For 8 point defects in crystals that contain aluminium, the density of states near the Fermi level and distance to the site's neighbours were computed with the unnamed code using PBE. The values are collected in the table below.

| crystal | crystal structure | defect | DOS within 0.4 eV of the Fermi level (states/eV per atom) | mean distance to neighbours (Å) |
|---|---|---|---|---|
| TiAl4W | Amm2 | 25% Hf | 0.56 | 2.8753 |
| Al3In | R-3m | Pb-doped, −1.5% biaxial strain in the (111) plane, cell of 36 atoms | 0.44 | 3.0789 |
| AlCo | CsCl type | 6.25% Zn | 0.43 | 2.4879 |
| HfNbAlC | P-3m1 | Ga-doped, cell of 32 atoms | 0.35 | 3.0689 |
| VAl3 | I4/mmm | 20% Ta | 0.27 | 2.8003 |
| Al5W | P6_322 | Si-doped, cell of 36 atoms | 0.21 | 2.7738 |
| AlPt | P2_13 | 12.5% Ga | 0.19 | 2.6521 |
| AlGa2PN2 | P3m1 | 25% Ge | 0.12 | 2.0302 |

No crystal in the table exceeds Pb-doped Al3In in distance to the site's neighbours (3.0789 Å), and none falls below AlGa2PN2 with 25% Ge (2.0302 Å). The table shows a general tendency for the distance to the site's neighbours to rise with the density of states near the Fermi level, even if individual crystals depart from it. A comparison of AlCo with 6.25% Zn with VAl3 with 20% Ta runs the other way. With 0.43 states/eV per atom against 0.27 states/eV per atom, the density of states near the Fermi level of AlCo with 6.25% Zn is higher, while its distance to the site's neighbours, 2.4879 Å against 2.8003 Å, is smaller.